# Summary of defect formation energy and maximum shift of a host atom for point defects in crystals that contain silicon

Calculated values of defect formation energy and maximum shift of a host atom are given below for 13 point defects in crystals that contain silicon. All were obtained with MACE-MPA-0 in MACE.

```
crystal     crystal structure                                                                    defect  defect formation energy (eV)  max. shift of a host atom (Å)
Si4Sn                      Cm                                          O interstitial, cell of 31 atoms                         -2.84                            0.4
TaSi5Ge6                P-4m2                         Si-on-Ge antisite (site 1 of 3), cell of 24 atoms                         -0.11                            0.4
SiSn                      R3m                         Si-on-Sn antisite (site 3 of 5), cell of 30 atoms                          0.35                            0.2
TaSi2                  P6_222                                          O interstitial, cell of 28 atoms                          0.44                            0.2
Si5SnC6                  P3m1                                          H interstitial, cell of 37 atoms                          0.86                            0.2
NiPt3Si4                 I4mm                      Si vacancy (next to 1 Ni and 5 Pt), cell of 31 atoms                          1.05                            0.2
Si4Ge3C                  Amm2                                Si vacancy (next to 2 C), cell of 31 atoms                          1.33                            0.6
ThIrSi3                  I4mm  Ar interstitial, −2% biaxial strain in the (001) plane, cell of 26 atoms                          1.45                            0.1
Si                       Cmcm                                         Si interstitial, cell of 37 atoms                          1.46                            2.7
SiGe3Sn2N8               C2/m                 N vacancy (next to 1 Ge, 1 Si and 2 Sn), cell of 27 atoms                          1.56                            0.4
ScVSi2S2                 P4mm                                        Si-on-V antisite, cell of 24 atoms                          2.27                            0.1
Si7Sn                      Cm                                              Sn vacancy, cell of 31 atoms                          2.71                            0.5
Ge2SiN4                   R3m                                Si vacancy (6-fold site), cell of 27 atoms                          8.89                            0.2
```

Of the crystals listed, the Si vacancy in Ge2SiN4 has the highest defect formation energy, at 8.89 eV, and the O interstitial in Si4Sn the lowest, at -2.84 eV. No consistent tendency linking the defect formation energy to the maximum shift of a host atom is observed in the table. Nearly equal values of the defect formation energy are found for the Ar interstitial in ThIrSi3 and the Si interstitial in Si (1.45 eV, 1.46 eV), but the maximum shift of a host atom is clearly different (0.1 Å against 2.7 Å). The energies listed are for neutral defects, with the pure elements as the source and sink of atoms.